### Fermi velocity and density of states near the Fermi level computed for crystals of two elements

Calculations with LDA in GPAW 26.7.0 were carried out for 9 crystals of two elements, and the resulting Fermi velocity and density of states near the Fermi level are tabulated below. The calculations were based on structures previously relaxed with r2SCAN. Mean atomic masses are taken from the chemical formula and are not results of the calculations.

```
crystal	structure	mean Fermi velocity (×10⁵ m/s)	DOS within 0.2 eV of the Fermi level (states/eV per atom)	mean atomic mass (u)
AgIr	Cmmm	3.7	1.1	150
ScZn	CsCl type	3.3	1.0	55
ZrSi2	fluorite	4.6	0.9	49
Ni3Sn	I4/mmm	4.1	0.6	74
NbRe	Cmmm	7.0	0.6	140
Si3Sn	I4/mmm	13.4	0.5	51
VW3	Cmmm	6.2	0.5	151
LiBi	P4/mmm	13.2	0.3	108
BeTe	NiAs type	5.6	0.2	68
```

Among the crystals listed, the Fermi velocity is highest for Si3Sn at 13.4 ×10⁵ m/s and lowest for ScZn at 3.3 ×10⁵ m/s. A tendency is seen for the Fermi velocity to be lower in crystals whose density of states near the Fermi level is higher. This does not hold for Si3Sn and BeTe. The density of states near the Fermi level of Si3Sn is higher, 0.5 states/eV per atom against 0.2 states/eV per atom, while its Fermi velocity is higher, 13.4 ×10⁵ m/s against 5.6 ×10⁵ m/s.